Computed surface energy and mean nearest-neighbour distance for films that contain selenium

Calculated values of the surface energy and mean nearest-neighbour distance are reported here for 16 films that contain selenium. All calculations used PET-OMat-S as implemented in UPET.

```
crystal         crystal structure    film  surface energy (J/m²)  mean nearest-neighbour distance (Å)
Ti5Te2Se2(110)               C2/m  10.0 Å                   1.09                                 2.59
OsSbSe(001)                P2_1/c   5.9 Å                   0.99                                 2.48
Ca3Se2S(11-20)              P-6m2  10.2 Å                   0.70                                 2.82
NiSe(10-10)             NiAs type   9.5 Å                   0.45                                 2.46
HfPtSe2S2(110)               Imm2   5.3 Å                   0.45                                 2.42
CuSe2(100)                   Pnnm   9.9 Å                   0.39                                 2.40
NaSbSeS(11-20)                R3m   6.1 Å                   0.39                                 2.59
Pb4TeSeS2(100)               C2/m  14.0 Å                   0.35                                 2.84
BaSe(001)               rock salt  13.1 Å                   0.29                                 3.28
Pb6SeS5(010)                 C2/m  12.8 Å                   0.29                                 2.79
ZnCdSe2(11-20)                R3m   6.2 Å                   0.28                                 2.49
AlAgTeSe(010)                  Cc  13.2 Å                   0.24                                 2.53
Na3AlGeSe(010)               Ima2   6.9 Å                   0.23                                 2.79
Sn4PbSe5(110)              I4/mmm   9.0 Å                   0.18                                 2.94
GaCuSeS(11-20)               P3m1   7.9 Å                   0.15                                 2.33
CdSe2(001)                   Pa-3   6.7 Å                   0.12                                 2.52
```

Among the crystals listed, Ti5Te2Se2(110) has the highest surface energy (1.09 J/m²) and CdSe2(001) the lowest (0.12 J/m²). For these crystals, mean nearest-neighbour distance and surface energy vary largely independently of one another.